Results for crystals of space group Cm: mean nearest-neighbour distance and density

Listed here are mean nearest-neighbour distance and density for 18 crystals of space group Cm. The values were obtained from calculations with LDA in GPAW 26.7.0. The mean atomic mass is derived from the chemical formula rather than from the calculations.

<table>
<tr><th>crystal</th><th>mean nearest-neighbour distance (Å)</th><th>density (g/cm³)</th><th>mean atomic mass (u)</th></tr>
<tr><td>WMoC2S2</td><td>1.883</td><td>8.6</td><td>61.3</td></tr>
<tr><td>AlIn3As4</td><td>2.518</td><td>5.4</td><td>83.9</td></tr>
<tr><td>GaIn4As5</td><td>2.555</td><td>5.7</td><td>90.4</td></tr>
<tr><td>W2Se3S</td><td>2.444</td><td>9.3</td><td>106.1</td></tr>
<tr><td>SiGe3C</td><td>2.055</td><td>5.1</td><td>51.6</td></tr>
<tr><td>SiGeN2O</td><td>1.708</td><td>3.8</td><td>28.9</td></tr>
<tr><td>TaSiGe</td><td>2.669</td><td>10.5</td><td>93.9</td></tr>
<tr><td>SiGe18Sn</td><td>2.432</td><td>5.3</td><td>72.7</td></tr>
<tr><td>MoSiGe</td><td>2.585</td><td>7.9</td><td>65.6</td></tr>
<tr><td>WMoTe2S2</td><td>2.477</td><td>7.9</td><td>99.9</td></tr>
<tr><td>TaNbP2</td><td>2.500</td><td>9.2</td><td>84.0</td></tr>
<tr><td>Al2InBi2As</td><td>2.574</td><td>6.2</td><td>110.3</td></tr>
<tr><td>Ge9Sn</td><td>2.452</td><td>5.5</td><td>77.2</td></tr>
<tr><td>NbSiC2</td><td>1.925</td><td>5.4</td><td>36.3</td></tr>
<tr><td>Na2In2Se3S</td><td>2.729</td><td>5.1</td><td>68.1</td></tr>
<tr><td>Ge3C2</td><td>1.908</td><td>6.0</td><td>48.4</td></tr>
<tr><td>ZnGaCuSe3</td><td>2.364</td><td>5.7</td><td>72.6</td></tr>
<tr><td>Cs2Ge2I3Br3</td><td>2.912</td><td>4.9</td><td>103.1</td></tr>
</table>

At the top of the range in mean nearest-neighbour distance stands Cs2Ge2I3Br3 with 2.912 Å. At the bottom stands SiGeN2O with 1.708 Å. Where the mean nearest-neighbour distance is larger, the mean atomic mass is usually higher too. Not all crystals follow this pattern. For Na2In2Se3S, the mean nearest-neighbour distance is 2.729 Å and thus larger than the 2.444 Å of W2Se3S, while the mean atomic mass of Na2In2Se3S (68.1 u) is lower than that of W2Se3S (106.1 u). Although the mean nearest-neighbour distance is almost equal for W2Se3S (2.444 Å) and SiGe18Sn (2.432 Å), the mean atomic mass differs clearly, at 106.1 u against 72.7 u.